### Point defects in crystals that contain potassium and their outward shift of the neighbours and defect formation energy

The numbers below are calculated, not measured. They give outward shift of the neighbours and defect formation energy for 7 point defects in crystals that contain potassium, from SevenNet-l3i5+D3(BJ) runs in SevenNet.

```json
[
  {"crystal": "KNaI2", "crystal structure": "R-3m", "defect": "K vacancy, cell of 27 atoms", "mean outward shift of neighbours (Å)": 0.0, "defect formation energy (eV)": 2.78},
  {"crystal": "K2TaNbO6", "crystal structure": "P4/mmm", "defect": "Ta vacancy, cell of 39 atoms", "mean outward shift of neighbours (Å)": 0.1, "defect formation energy (eV)": 17.74},
  {"crystal": "KCaCO3F", "crystal structure": "P-6m2", "defect": "O vacancy, cell of 27 atoms", "mean outward shift of neighbours (Å)": -0.2, "defect formation energy (eV)": 4.52},
  {"crystal": "KInS2", "crystal structure": "R-3m", "defect": "K vacancy, cell of 27 atoms", "mean outward shift of neighbours (Å)": 0.0, "defect formation energy (eV)": 2.43},
  {"crystal": "K3Nb3B2O12", "crystal structure": "P-62m", "defect": "B vacancy, cell of 39 atoms", "mean outward shift of neighbours (Å)": 0.2, "defect formation energy (eV)": 10.61},
  {"crystal": "KLiAgI3", "crystal structure": "Pmm2", "defect": "K-on-Ag antisite, cell of 24 atoms", "mean outward shift of neighbours (Å)": 0.4, "defect formation energy (eV)": -2.05},
  {"crystal": "KNbO3", "crystal structure": "Amm2", "defect": "K vacancy, cell of 29 atoms", "mean outward shift of neighbours (Å)": 0.0, "defect formation energy (eV)": 4.69}
]
```

In this set, outward shift of the neighbours and defect formation energy look unrelated. Of all these crystals, the K-on-Ag antisite in KLiAgI3 has the largest outward shift of the neighbours and the O vacancy in KCaCO3F the smallest. The values are 0.4 Å and -0.2 Å. All defects here are neutral, and the energies refer to exchange of atoms with the pure elements.